# Crystals of four elements, calculated minimum direct gap and volume per atom

This table contains 7 crystals of four elements and their minimum direct gap and volume per atom, each calculated with r2SCAN in GPAW 26.7.0.

\begin{tabular}{lrrr}
\hline
crystal & structure & minimum direct gap (eV) & volume per atom (Å³) \\
\hline
AlGa2BSb4 & Cm & 0.3 & 25.94 \\
Ba2Na2CS & P-6m2 & 0.6 & 25.51 \\
Al3InAsP3 & Pmm2 & 1.9 & 22.35 \\
TiGe2SnO6 & Fm-3m & 2.2 & 12.13 \\
CdMoSnO6 & P312 & 2.5 & 12.68 \\
BaSr2Ti3O9 & P4/mmm & 2.5 & 12.28 \\
KNaBeF4 & P6\_3 & 7.0 & 15.21 \\
\hline
\end{tabular}

In most cases, a larger volume per atom goes with a smaller minimum direct gap. KNaBeF4 and TiGe2SnO6 run against this tendency: KNaBeF4 has the larger volume per atom (15.21 Å³ against 12.13 Å³), yet its minimum direct gap is larger (7.0 eV against 2.2 eV). The mean volume per atom is 12.36 Å³ among the 3 crystals that contain oxygen and 22.25 Å³ among the others.

Whether every crystal listed here can be synthesized is not shown by calculations of this kind. Some are known only as hypothetical structures.